## Crystals of space group P-3m1: effective electron mass and formation energy

The table lists effective electron mass and formation energy for 8 crystals of space group P-3m1, all calculated with PBEsol in VASP 6.6.1.

```
crystal	electron mass (mₑ)	formation energy (eV/atom)
La2SO2	0.93	-3.2494
Li2GaRhO4	0.40	-1.5026
Sr3Hf2SnO9	0.38	-3.1012
CaMg2As2	0.36	-0.9426
Sc3C2Br	0.34	-0.9652
YGa2N3	0.30	-0.6377
YIn2N3	0.13	-0.5471
CaMg2Bi2	0.04	-0.5741
```

- Range of formation energy: from -3.2494 eV/atom for La2SO2 up to -0.5471 eV/atom for YIn2N3.
- Sorting by effective electron mass roughly reverses the order by formation energy, with a larger effective electron mass usually meaning a lower formation energy.
- An exception is Li2GaRhO4 against Sr3Hf2SnO9. Its effective electron mass is larger (0.40 mₑ against 0.38 mₑ), yet its formation energy is higher (-1.5026 eV/atom against -3.1012 eV/atom).
- Mean formation energy: -2.6177 eV/atom for the 3 crystals that contain oxygen, -0.7333 eV/atom for all others.